**Calculated longitudinal speed of sound and mean nearest-neighbour distance across crystals of space group P6/mmm**

Here we compare 16 crystals of space group P6/mmm by their longitudinal speed of sound and mean nearest-neighbour distance. Every value comes from an r2SCAN calculation in the unnamed plane-wave code.

| crystal | longitudinal speed of sound (km/s) | mean nearest-neighbour distance (Å) |
|---|---|---|
| Sc | 5.7 | 3.0556 |
| ThLaAg4 | 3.3 | 2.9694 |
| ThAg2 | 3.6 | 2.9653 |
| CaPd5 | 4.8 | 2.7294 |
| LaCu2 | 3.6 | 2.7040 |
| CoSn | 5.3 | 2.5896 |
| MgCu2 | 5.0 | 2.5346 |
| ZrBe5 | 8.9 | 2.2511 |
| ZrHfBe10 | 7.8 | 2.2375 |
| LuB2 | 6.6 | 2.1179 |
| ZrNbB4 | 9.4 | 2.0369 |
| HfNbB4 | 8.0 | 2.0260 |
| ScNbB4 | 10.4 | 2.0172 |
| TaB2 | 6.9 | 1.9999 |
| TiNbB4 | 10.3 | 1.9826 |
| VB2 | 11.1 | 1.9121 |

VB2 has the highest longitudinal speed of sound in the table, 11.1 km/s, while ThLaAg4 has the lowest, 3.3 km/s. The table shows an opposing tendency: a larger mean nearest-neighbour distance usually goes with a lower longitudinal speed of sound. The trend does not hold for Sc and LaCu2. The mean nearest-neighbour distance of Sc (3.0556 Å) exceeds that of LaCu2 (2.7040 Å), while the longitudinal speed of sound of Sc (5.7 km/s) is higher than the 3.6 km/s of LaCu2. Each step down the group brings a smaller value of the longitudinal speed of sound: TiNbB4 10.3 km/s, ZrNbB4 9.4 km/s, HfNbB4 8.0 km/s. TaB2 and TiNbB4 have nearly the same mean nearest-neighbour distance, 1.9999 Å and 1.9826 Å, but clearly different longitudinal speeds of sound, 6.9 km/s and 10.3 km/s. Among the crystals, 7 contain boron. Their mean longitudinal speed of sound is 9.0 km/s, against 5.3 km/s for all the others.